We calculated the formation energy, volume per atom and maximum atomic spin moment of 9 crystals of space group Imma with PBE+U, running VASP, and the values are set out in the table below. No calculation was needed for the mean atomic mass, which was obtained from the formula of each crystal.

```
crystal   formation energy (eV/atom)  volume per atom (Å³)  max. spin moment of an atom (μB)  mean atomic mass (u)
CsMnPtF5                       −2.42                  18.3                              4.66                    60
RbVNiF6                        −2.94                  15.9                              1.89                    34
RbNiPdF5                       −2.26                  15.9                              1.83                    43
KMnAlF6                        −3.43                  15.0                              4.68                    26
CoBiO4                         −1.24                  13.8                              0.00                    55
MnNiSnO4                       −1.75                  12.3                              4.57                    42
ScMn2O4                        −2.70                  12.2                              4.56                    31
CdFeCoO4                       −1.47                  11.5                              4.29                    42
CrAlFeO4                       −2.54                  10.6                              3.72                    28
```

In most cases, a crystal with a higher mean atomic mass than another also had a higher formation energy. An exception was found in CsMnPtF5 and CdFeCoO4. Although the mean atomic mass was higher for CsMnPtF5 (60 u) than for CdFeCoO4 (42 u), the formation energy of CsMnPtF5 was lower: −2.42 eV/atom against −1.47 eV/atom. Of all the crystals listed, CoBiO4 had the highest formation energy and KMnAlF6 the lowest. Splitting the table into the 5 crystals that contain oxygen and the rest gave mean values of the formation energy of −1.94 eV/atom and −2.76 eV/atom, respectively.